## Elastic constant C13 and longitudinal speed of sound of crystals that contain bismuth: calculated values

The following table gives calculated values of the elastic constant C13 and longitudinal speed of sound for 15 crystals that contain bismuth. All calculations were carried out with MACE-MPA-0+D3(BJ) in MACE 0.3.16.

```
crystal,C13 (GPa),longitudinal speed of sound (km/s)
Ba2Ca2BiAsS (I4mm),10.20,3.54
Bi3Sb5 (R3m),23.36,2.36
CaMg2Bi2 (P-3m1),24.54,3.50
BiPTe2 (P3m1),36.00,2.93
CuSiBiS (R3m),42.14,3.87
AlFeBi2O6 (R3),44.72,4.72
GaIn3Bi2As2 (P-4m2),44.95,3.31
ZrPbBi2O6 (R3),50.30,3.43
NaBiO3 (R3c),71.39,4.82
LaGaBi2O6 (R3),76.62,4.35
Ca2ScBiO6 (R-3),86.91,6.44
Li2NbBiO6 (R-3),91.09,6.10
ScAlBi2O6 (P-6m2),111.27,5.29
Lu2GaBiO6 (P-6m2),114.43,5.00
Si4BiSb3O14 (R-3m),168.96,7.34
```

The values of the longitudinal speed of sound spanned the range between Bi3Sb5, with 2.36 km/s, and Si4BiSb3O14, with 7.34 km/s. In most cases, a crystal with a higher elastic constant C13 than another also had a higher longitudinal speed of sound. An exception was found in BiPTe2 and Ba2Ca2BiAsS. Although the elastic constant C13 was higher for BiPTe2 (36.00 GPa) than for Ba2Ca2BiAsS (10.20 GPa), the longitudinal speed of sound of BiPTe2 was lower: 2.93 km/s against 3.54 km/s. The mean longitudinal speed of sound was 5.28 km/s for the 9 crystals that contain oxygen and 3.25 km/s for the others.